**Band gap, ionisation energy and electron affinity, computed for films that contain oxygen**

This table lists band gap, ionisation energy and electron affinity for 12 films that contain oxygen, all calculated with WC in SIESTA.

| crystal | crystal structure | film | band gap (eV) | ionisation energy (eV) | electron affinity (eV) |
|---|---|---|---|---|---|
| CO2(001) | P4_12_12 | 4.2 Å | 4.910 | 8.81 | 3.901 |
| YScO3(010) | P2_1/m | 5.6 Å | 3.417 | 4.22 | 0.801 |
| Mg3Ge2O5(001) | – | 10 Å, Ge at the surface | 1.981 | 5.01 | 3.026 |
| SnO2(001) | rutile | 4.8 Å | 0.243 | 6.15 | 5.908 |
| TiO2(100) | rutile | 13.9 Å | 2.114 | 7.46 | 5.350 |
| Sr2SnO4(110) | Cmce | 13.0 Å | 2.183 | 5.02 | 2.838 |
| HfTiO4(100) | I-4m2 | 5.9 Å | 2.523 | 6.53 | 4.007 |
| CaO2(010) | C2/c | 8.9 Å | 2.395 | 3.25 | 0.859 |
| Ag2O(111) | Pn-3m | 8.1 Å | 0.565 | 5.14 | 4.577 |
| GeO2(0001) | P3_121 | 7.5 Å | 2.518 | 8.17 | 5.648 |
| LiAlO2(001) | P4_12_12 | 4.7 Å | 3.448 | 6.10 | 2.648 |
| Ba2SnO4(001) | I4/mmm | 6.7 Å | 2.657 | 3.29 | 0.638 |

The range of ionisation energy runs from 3.25 eV for CaO2(010) up to 8.81 eV for CO2(001). There's a general trend here: the higher the ionisation energy, the larger the electron affinity, more or less.

One exception is CO2(001) against SnO2(001): CO2(001) has the higher ionisation energy (8.81 eV versus 6.15 eV), but its electron affinity is smaller, 3.901 eV versus 5.908 eV. The ionisation energy of SnO2(001) is 6.15 eV, that of LiAlO2(001) is 6.10 eV, so hardly any difference. Their electron affinity, though, is 5.908 eV versus 2.648 eV.